Table of layer spacing, mean nearest-neighbour distance and band gap for sheets that contain germanium

This table lists the layer spacing, mean nearest-neighbour distance and band gap of 12 sheets that contain germanium, as calculated with rev-vdW-DF2 in CP2K 2026.2.

<table>
<tr><th>crystal</th><th>form</th><th>layer spacing (Å)</th><th>mean nearest-neighbour distance (Å)</th><th>band gap (eV)</th></tr>
<tr><td>GeS</td><td>3 layers</td><td>5.3079</td><td>2.47</td><td>1.4</td></tr>
<tr><td>Ge2SeS</td><td>4 layers</td><td>5.4519</td><td>2.52</td><td>0.9</td></tr>
<tr><td>GeSe</td><td>4 layers</td><td>5.5782</td><td>2.59</td><td>0.9</td></tr>
<tr><td>GeSnS4</td><td>3 layers</td><td>5.4422</td><td>2.30</td><td>0.9</td></tr>
<tr><td>GeBiSbS4</td><td>2 layers</td><td>12.3461</td><td>2.74</td><td>0.5</td></tr>
<tr><td>GeSn2Se6</td><td>2 layers</td><td>6.0691</td><td>2.66</td><td>0.3</td></tr>
<tr><td>GeSb2Se4</td><td>parallel, Se over Ge</td><td>13.5695</td><td>2.81</td><td>0.0</td></tr>
<tr><td>GeSb2Te3Se</td><td>2 layers</td><td>13.8656</td><td>2.97</td><td>0.0</td></tr>
<tr><td>ScGeBiTe4</td><td>2 layers</td><td>13.9652</td><td>2.99</td><td>0.0</td></tr>
<tr><td>GeSb2Te2Se2</td><td>2 layers</td><td>13.6299</td><td>2.91</td><td>0.0</td></tr>
<tr><td>GeSb2Te4</td><td>2 layers</td><td>14.1119</td><td>3.02</td><td>0.0</td></tr>
<tr><td>GeBi2Te4</td><td>2 layers</td><td>14.2532</td><td>3.07</td><td>0.0</td></tr>
</table>

Where the mean nearest-neighbour distance is larger, the layer spacing tends to be larger too. Compared with GeSnS4, GeS has the larger mean nearest-neighbour distance (2.47 Å against 2.30 Å), yet its layer spacing, at 5.3079 Å against 5.4422 Å, is smaller.